We calculated volume per atom, density and band gap for 20 crystals of four elements. The method was r2SCAN+D3(BJ), and the program was VASP. The formula of each crystal fixes its mean atomic mass. The calculations play no part in it.

```
crystal     structure  volume per atom (Å³)  density (g/cm³)  band gap (eV)  mean atomic mass (u)
Na2CaH2Cl2     P4/mmm                  22.8             1.66          3.143                 22.71
Al2B2P3N         Fmm2                  13.4             2.84          0.348                 22.81
ZnGa2SiO6       P-6m2                  10.3             5.29          0.000                 32.89
RbKGeF6          P3m1                  14.5             3.95          7.090                 34.58
Al2CdSnO6       P-3m1                  11.5             5.49          0.000                 38.11
Al4Sb2AsP       P-42m                  25.0             3.80          0.984                 57.17
AlGa4As4P       I-4m2                  22.0             4.81          1.510                 63.65
HfTi4Se7S3       P3m1                  21.6             5.21          0.000                 67.93
Ge4TeSe4S3       P3m1                  22.2             5.17          0.000                 69.18
TaWSn2S8         Pmm2                  21.3             5.57          0.000                 71.56
TaReSn2S8        Pmm2                  20.9             5.70          0.000                 71.75
CuBiCl2O         Cmcm                  18.7             6.39          0.361                 71.89
ReMo3Se3S5       P3m1                  18.7             6.46          0.000                 72.61
WMoTeS3            Pm                  20.0             6.97          1.012                 83.93
ZrSn3Se7S          Cm                  25.9             5.51          0.515                 86.02
PtSnSe2S2        P3m1                  22.6             6.57          0.649                 89.31
W3MoTe4S4        P3m1                  21.2             8.40          0.632                107.18
Hf4Te3SeS4         P1                  26.2             6.88          0.255                108.66
GaInGe2Te6       P312                  30.9             5.88          0.482                109.54
GaBiTeSe2        P3m1                  27.0             6.93          0.000                112.85
```

Of all entries, W3MoTe4S4 has the highest density (8.40 g/cm³). Na2CaH2Cl2 has the lowest (1.66 g/cm³). As a tendency, a higher density goes with a higher mean atomic mass. One exception involves WMoTeS3 and GaInGe2Te6. Of the two, WMoTeS3 has the higher density, 6.97 g/cm³ to 5.88 g/cm³. Its mean atomic mass, at 83.93 u, is lower than the 109.54 u of GaInGe2Te6. Despite its heavier atoms, GaInGe2Te6 has the lower density. Its volume per atom is 30.9 Å³, while that of WMoTeS3 is 20.0 Å³. The extra volume outweighs the extra mass. The mean density is 7.28 g/cm³ among the 3 crystals that contain molybdenum. It is 5.16 g/cm³ among the others. A similar density does not mean a similar mean atomic mass. Al2CdSnO6 and ZrSn3Se7S have 5.49 g/cm³ and 5.51 g/cm³, but 38.11 u and 86.02 u.

These results do not tell us whether every crystal here can be made. Some of them exist only on paper.